A look at the maximum atomic spin moment and volume per atom of crystals that contain fluorine

I ran LDA+U calculations in SIESTA 5.4.2 for 7 crystals that contain fluorine, and the table collects the resulting maximum atomic spin moment and volume per atom.

```
crystal	structure	max. spin moment of an atom (μB)	volume per atom (Å³)
FeF2	rutile	3.7	11.58
MgV2ZnF10	C2	1.9	12.00
MnF2	rutile	4.6	12.53
RbMnF3	cubic perovskite	4.6	14.33
VZnF5	C2/c	1.9	12.03
MgVF5	C2/c	1.9	11.95
NiF2	rutile	1.7	10.55
```

I see a general tendency for the maximum atomic spin moment to be larger when the volume per atom is larger. It is a tendency, not a law. The rule does not hold for MgV2ZnF10 compared with FeF2. Its volume per atom is larger (12.00 Å³ versus 11.58 Å³), but its maximum atomic spin moment is smaller (1.9 μB versus 3.7 μB). Of all the crystals in the table, RbMnF3 has the largest volume per atom, 14.33 Å³. The smallest volume per atom, 10.55 Å³, belongs to NiF2.